# Table of longitudinal speed of sound and elastic constant C44 for crystals that contain copper

The values of longitudinal speed of sound and elastic constant C44 in this table are calculated, not measured. They come from PET-OMat-S runs in UPET for 9 crystals that contain copper.

```
crystal	longitudinal speed of sound (km/s)	C44 (GPa)
Co4Ni3Cu (P-4m2)	5.717	128.9
CoCu (P4/nmm)	5.316	101.9
TiCu2W (P4/mmm)	4.820	100.0
Cu7Ir (P4/mmm)	4.611	89.9
InNiCu2 (P4/mmm)	4.574	63.1
TaCu (R-3m)	3.935	50.5
Al2CuPt (P4mm)	4.300	13.6
K4CuAs2 (R-3m)	3.257	5.3
ZrCuPb2 (P4/nmm)	2.972	3.0
```

In this table, the elastic constant C44 tends to be higher where the longitudinal speed of sound is higher. Al2CuPt has a higher longitudinal speed of sound than TaCu, at 4.300 km/s against 3.935 km/s. Yet its elastic constant C44 is lower, at 13.6 GPa against 50.5 GPa. The longitudinal speed of sound ranges from 2.972 km/s for ZrCuPb2 to 5.717 km/s for Co4Ni3Cu.